## Calculated distance to the site's neighbours, change in volume per atom and maximum gap near the Fermi level of point defects in crystals that contain antimony

Calculations with PBE, carried out in VASP, provided the distance to the site's neighbours, change in volume per atom and maximum gap near the Fermi level of the 10 point defects in crystals that contain antimony given in the table.

| crystal | crystal structure | defect | mean distance to neighbours (Å) | change in volume (%) | max. gap near the Fermi level (eV) |
|---|---|---|---|---|---|
| GaAlSb2 | R3m | Cd-doped, cell of 28 atoms | 2.8057 | 1.0 | 0.250 |
| Ba2AgSb | Heusler | Zn-doped, cell of 32 atoms | 3.6694 | 0.2 | 0.273 |
| Al2SbP | P-4m2 | Sn-doped, cell of 32 atoms | 2.6359 | 0.0 | 0.283 |
| V3Sb3N8 | R3 | C-doped, cell of 28 atoms | 2.0059 | 0.9 | 0.383 |
| K5Sr2Sb3 | I4/mmm | Rb-doped, cell of 30 atoms | 3.8779 | 0.4 | 0.447 |
| Al4GaSb2As3 | R3m | Mg-doped, cell of 30 atoms | 2.6655 | 0.7 | 0.452 |
| K3Au3Sb2 | R-3m | Ge-doped, cell of 32 atoms | 2.4845 | -0.4 | 0.459 |
| Ca3SbN | Pm-3m | Te-doped, cell of 35 atoms | 3.4897 | -0.1 | 0.484 |
| Al3SbAs2 | P3m1 | Te-doped, cell of 24 atoms | 2.7594 | 2.8 | 0.510 |
| Al2SbAs | R3m | Te-doped, cell of 28 atoms | 2.7383 | 0.3 | 0.519 |

The largest change in volume per atom in the table is found for Te-doped Al3SbAs2, at 2.8 %, and the smallest for Ge-doped K3Au3Sb2, at -0.4 %. The maximum gap near the Fermi level does not follow the change in volume per atom in any clear way for these crystals. The 3 crystals that contain arsenic have a mean change in volume per atom of 1.3 %, whereas the mean for the remaining crystals is 0.3 %.